**Table of maximum shift of a host atom and outward shift of the neighbours for point defects in crystals that contain copper**

The table below lists the maximum shift of a host atom and outward shift of the neighbours of 10 point defects in crystals that contain copper, calculated with PET-OMAD-S in UPET 0.3.1.

| crystal | crystal structure | defect | max. shift of a host atom (Å) | mean outward shift of neighbours (Å) |
|---|---|---|---|---|
| Ga4InCu3O8 | Pmm2 | Cu vacancy (site 2 of 3), cell of 31 atoms | 0.47 | 0.14 |
| Al5Cu4Ag | Cm | Al-on-Cu antisite (next to 7 Al and 4 Cu), cell of 30 atoms | 0.19 | 0.05 |
| AlCuPt2 | P4/mmm | Al-on-Cu antisite, cell of 32 atoms | 0.10 | 0.01 |
| TiAl2Cu | P4/mmm | Cu vacancy, cell of 31 atoms | 0.06 | −0.02 |
| Zr2CuSb3 | P-4m2 | Sb vacancy (8-fold site), cell of 23 atoms | 0.07 | 0.00 |
| AlCu2Ag | P3m1 | Ag vacancy, cell of 35 atoms | 0.07 | −0.05 |
| ZnNiCu2 | P4/mmm | Cu-on-Zn antisite, −1.6% biaxial strain in the (001) plane, cell of 32 atoms | 0.02 | −0.01 |
| CuPd3 | I4/mmm | Cu vacancy, cell of 31 atoms | 0.04 | −0.02 |
| Al4CuRu | R-3m | Cu-on-Ru antisite, cell of 24 atoms | 0.02 | 0.01 |
| TlCu2Te2 | I4/mmm | Tl-on-Cu antisite, cell of 25 atoms | 0.30 | 0.19 |

Of all entries, the Tl-on-Cu antisite in TlCu2Te2 has the largest outward shift of the neighbours (0.19 Å) and the Ag vacancy in AlCu2Ag the smallest (−0.05 Å). A larger maximum shift of a host atom mostly goes with a larger outward shift of the neighbours in this table. Compare the Ag vacancy in AlCu2Ag and the Cu-on-Ru antisite in Al4CuRu: the maximum shift of a host atom is 0.07 Å for the Ag vacancy in AlCu2Ag and 0.02 Å for the Cu-on-Ru antisite in Al4CuRu, so the Ag vacancy in AlCu2Ag has the larger maximum shift of a host atom. Its outward shift of the neighbours, however, is smaller: −0.05 Å against 0.01 Å.